### Data for films with (11-20) faces: mean nearest-neighbour distance and surface energy

The 14 films with (11-20) faces below are listed with their mean nearest-neighbour distance and surface energy, computed by MACE-MPA-0 in MACE.

```
crystal,crystal structure,film,mean nearest-neighbour distance (Å),surface energy (J/m²)
V6Mo(11-20),R-3,16.7 Å,2.5130,2.94
WN(11-20),WC type,8.6 Å,2.0986,2.22
LaLuO3(11-20),P3m1,3.7 Å,2.1538,1.00
TaWN2(11-20),P3m1,9.2 Å,1.9754,0.99
AlCu2Ag2(11-20),R3m,4.2 Å,2.5378,0.97
AlInCdO4(11-20),R3m,6.7 Å,1.9765,0.78
Zn3CdO4(11-20),P3m1,6.6 Å,1.9673,0.72
B2PN(11-20),P3m1,4.3 Å,1.6153,0.68
SnPb3O6(11-20),R-3,11.9 Å,2.1304,0.61
EuGdO2(11-20),R3m,7.7 Å,2.2195,0.59
RbLuSe2(11-20),R-3m,6.2 Å,2.9129,0.56
Ga5Sb3As2(11-20),R3m,4.2 Å,2.5442,0.39
InAlSb2(11-20),P3m1,6.7 Å,2.7106,0.37
SiPbC2(11-20),R3m,6.8 Å,1.8278,0.07
```

Sorting by mean nearest-neighbour distance does not bring the values of surface energy into any recognizable order. Pair with matching mean nearest-neighbour distance but differing surface energy: WN(11-20) (2.0986 Å, 2.22 J/m²) and SnPb3O6(11-20) (2.1304 Å, 0.61 J/m²).